For 13 crystals of space group R-3m that contain fluorine, the table gives the density and band gap as calculated with PBEsol in Quantum ESPRESSO. The mean atomic mass is not a calculated result but follows from the formula.

<table>
<tr><th>crystal</th><th>density (g/cm³)</th><th>mean atomic mass (u)</th><th>band gap (eV)</th></tr>
<tr><td>BaSiF6</td><td>4.477</td><td>35</td><td>7.7</td></tr>
<tr><td>NaScF4</td><td>3.281</td><td>24</td><td>6.3</td></tr>
<tr><td>BaGeF6</td><td>4.893</td><td>40</td><td>5.9</td></tr>
<tr><td>CsAsF6</td><td>3.673</td><td>40</td><td>5.1</td></tr>
<tr><td>BaSnF6</td><td>5.097</td><td>46</td><td>4.9</td></tr>
<tr><td>CaPbF4</td><td>5.898</td><td>54</td><td>4.5</td></tr>
<tr><td>ZrCdF6</td><td>6.676</td><td>40</td><td>4.3</td></tr>
<tr><td>BaPbF6</td><td>6.027</td><td>57</td><td>3.0</td></tr>
<tr><td>PtGeF6</td><td>4.594</td><td>48</td><td>1.7</td></tr>
<tr><td>AgHF2</td><td>4.379</td><td>37</td><td>1.4</td></tr>
<tr><td>Li4NF</td><td>1.706</td><td>10</td><td>0.8</td></tr>
<tr><td>Co2PF</td><td>6.926</td><td>42</td><td>0.0</td></tr>
<tr><td>LiIn4F5</td><td>6.158</td><td>56</td><td>0.0</td></tr>
</table>

A higher mean atomic mass tends to go with a higher density. One exception is PtGeF6 compared with ZrCdF6: a higher mean atomic mass (48 u against 40 u), but a lower density (4.594 g/cm³ against 6.676 g/cm³). PtGeF6 is less dense than ZrCdF6 despite its heavier atoms, because they take up more room (17.2 Å³ per atom against 9.9 Å³). Co2PF tops the table in density with 6.926 g/cm³, while Li4NF is at the bottom with 1.706 g/cm³. With one element replaced by the next in its group, the density goes up each time: BaSiF6 4.477 g/cm³, BaGeF6 4.893 g/cm³, BaSnF6 5.097 g/cm³, BaPbF6 6.027 g/cm³.